The table lists 8 films that contain scandium with their mean nearest-neighbour distance, minimum direct gap and ionisation energy. All values were calculated with PBEsol in the unnamed plane-wave code.

| crystal | crystal structure | film | mean nearest-neighbour distance (Å) | minimum direct gap (eV) | ionisation energy (eV) |
|---|---|---|---|---|---|
| CuScO2(11-20) | R-3m | 9.6 Å | 1.8631 | 2.3 | 4.31 |
| ScAl2InO6(010) | P2_1/c | 5.1 Å | 1.7882 | 2.2 | 6.30 |
| ScAlIn2N4(010) | – | 8 Å, N at the surface | 1.9677 | 1.2 | 4.92 |
| YScInN3(110) | I4mm | 7.0 Å | 2.2344 | 0.9 | 3.75 |
| Sc3In2N5(110) | C2/m | 9.1 Å | 2.1113 | 0.7 | 4.03 |
| Sc4AlInN6(010) | C2/m | 14.0 Å | 2.1064 | 0.5 | 3.47 |
| ScGa3C3(11-20) | P-6m2 | 6.9 Å | 1.9841 | 0.5 | 3.81 |
| YSc4InN6(110) | – | 9 Å, In at the surface | 2.2145 | 0.4 | 4.21 |

The mean nearest-neighbour distance ranges from 1.7882 Å for ScAl2InO6(010) to 2.2344 Å for YScInN3(110). The mean nearest-neighbour distance and the ionisation energy tend to move in opposite ways. A larger mean nearest-neighbour distance usually comes with a lower ionisation energy. Compare YSc4InN6(110) and Sc4AlInN6(010): mean nearest-neighbour distance 2.2145 Å and 2.1064 Å, ionisation energy 4.21 eV and 3.47 eV. Here the crystal with the larger mean nearest-neighbour distance has the higher ionisation energy, against the trend.